# Calculated lattice parameter a, band gap and density of crystals of space group R-3m that contain sulfur

This table contains calculated lattice parameter a, band gap and density for 8 crystals of space group R-3m that contain sulfur. Method: vdW-DF-cx. Code: SIESTA. Mean atomic mass: computed from the formula, independent of the calculations.

```
crystal      a (Å)  band gap (eV)  mean atomic mass (u)  density (g/cm³)
GaS           3.62           1.52                    51             3.85
SnS2          3.70           0.67                    61             4.35
PbSnS2        4.16           0.00                    98             6.34
Pb4Sb2Te2S5   4.21           0.26                   114             6.82
AgBiS2        4.04           0.37                    95             7.23
Pb2SeS        4.29           0.44                   131             7.81
Pb5Te2S3      4.37           0.52                   139             7.83
Hg2TeS        4.05           0.00                   140             9.94
```

The density ranges from 3.85 g/cm³ for GaS to 9.94 g/cm³ for Hg2TeS. A higher density mostly goes with a higher mean atomic mass in these crystals. A deviation: AgBiS2 has density 7.23 g/cm³ and mean atomic mass 95 u, while PbSnS2 has density 6.34 g/cm³ and mean atomic mass 98 u. Although the density of AgBiS2 is higher, its mean atomic mass is lower. The atoms of PbSnS2 take up more room than those of AgBiS2, at 25.550 Å³ against 21.884 Å³ per atom. For this reason PbSnS2 is the less dense of the two, even though its atoms are heavier. Crystals that contain tellurium (3 in the table) average 8.20 g/cm³ in density, against 5.92 g/cm³ for the others.